Calculated values of change in volume per atom and substitution energy for 9 aluminium-doped crystals are given below. All runs used PET-OMat-S in UPET 0.3.1.

| crystal | crystal structure | defect | change in volume (%) | substitution energy (eV) |
|---|---|---|---|---|
| Co2B | I4/mcm | Al-doped, cell of 24 atoms | 4.873 | 1.561 |
| Si | R-3 | Al-doped, cell of 32 atoms | 0.537 | 0.391 |
| SrZn2P2 | P-3m1 | Al-doped, cell of 30 atoms | 0.200 | −0.057 |
| InNi | CsCl type | Al-doped, cell of 32 atoms | −1.240 | −0.821 |
| RuSi | CsCl type | Al-doped, cell of 32 atoms | 0.117 | −0.645 |
| Ca5Si3 | I4/mcm | Al-doped, cell of 32 atoms | 1.367 | 0.847 |
| CuGe2As3 | Cc | Al-doped, cell of 36 atoms | −0.379 | −0.736 |
| Si7Ge3 | R3m | Al-doped, cell of 30 atoms | 0.683 | 0.605 |
| SiGe9 | I-4m2 | Al-doped, cell of 30 atoms | 0.073 | 0.265 |

Crystals with a higher substitution energy mostly had a larger change in volume per atom as well. One case ran the other way: Al-doped SiGe9, with the higher substitution energy (0.265 eV against −0.057 eV for Al-doped SrZn2P2), had a change in volume per atom of 0.073 %, smaller than the 0.200 % of Al-doped SrZn2P2. The change in volume per atom ranged from −1.240 % for Al-doped InNi up to 4.873 % for Al-doped Co2B.